**Calculated effective hole mass and energy above the bulk, sheets that contain selenium**

The following table holds effective hole mass and energy above the bulk of 8 sheets that contain selenium, as computed with PBE+D3(BJ) in the unnamed plane-wave code.

```
crystal             form  hole mass (mₑ)  energy above the bulk (J/m²)
Mo3Se2S4        2 layers            1.02                           0.6
ZnCd3Se4        2 layers            0.55                           0.5
Zr2HfSe6        2 layers            0.18                           0.5
Hg3AsSe3SI      3 layers            0.49                           0.5
Bi3SbTe5Se      2 layers            0.28                           0.4
HfSe2       single layer            0.18                           0.4
InBiSe3         2 layers            0.49                           0.4
Ga2TeSe         4 layers            1.25                           0.3
```

For this set, knowing the effective hole mass tells us little about the energy above the bulk.